Table of minimum optical phonon frequency, bulk modulus and formation energy for crystals of space group Cmcm that contain copper

For 10 crystals of space group Cmcm that contain copper, we calculated the minimum optical phonon frequency, bulk modulus and formation energy with MACE-MPA-0, using MACE 0.3.16. The results are collected in the table below.

\begin{tabular}{lrrr}
\hline
crystal & min. optical phonon at Γ (cm⁻¹) & bulk modulus (GPa) & formation energy (eV/atom) \\
\hline
CoCu3 & 110 & 137 & 0.11 \\
Ni2CuSn & 85 & 145 & -0.13 \\
LiCuSi2 & 80 & 68 & -0.07 \\
NiCu2Sn & 72 & 123 & -0.07 \\
SrCuSO & 50 & 54 & -1.41 \\
Cu2AgSn & 48 & 87 & 0.05 \\
SrCuSeO & 45 & 53 & -1.33 \\
Cu3Se2S & 24 & 68 & -0.18 \\
CeGdCuO4 & -130 & 146 & -2.84 \\
GdYCuO4 & -133 & 151 & -2.80 \\
\hline
\end{tabular}

Crystals with a higher minimum optical phonon frequency tend to have a higher formation energy as well, though not necessarily without exceptions. The trend does not hold for Ni2CuSn and Cu2AgSn. Although the minimum optical phonon frequency of Ni2CuSn is higher (85 cm⁻¹ versus 48 cm⁻¹), its formation energy (-0.13 eV/atom) is lower than that of Cu2AgSn (0.05 eV/atom). The mean formation energy is -2.09 eV/atom among the 4 entries that contain oxygen and -0.05 eV/atom among those that do not. The formation energy is highest for CoCu3 (0.11 eV/atom) and lowest for CeGdCuO4 (-2.84 eV/atom).

In the table of phonon frequencies, a negative value stands for an imaginary mode. Where such a value appears, the structure is not stable as given.